Table of ionisation energy, electron affinity and band gap for single layers that contain sulfur

Below are the ionisation energy, electron affinity and band gap for 6 single layers that contain sulfur. All values were calculated with vdW-DF2 using SIESTA 5.4.2. Before these calculations, the structures had been relaxed with another method, PBEsol.

```
crystal	ionisation energy (eV)	electron affinity (eV)	band gap (eV)
As2S3	5.82	3.86	2.0
HfS3	6.21	5.02	1.2
ZrHfS6	6.23	5.04	1.2
ZrHf3S12	6.24	5.05	1.2
ZrS3	6.25	5.05	1.2
Zr3HfS12	6.26	5.07	1.2
```

A higher ionisation energy mostly goes with a larger electron affinity in this table. For the ionisation energy, the extremes are Zr3HfS12 at 6.26 eV and As2S3 at 5.82 eV.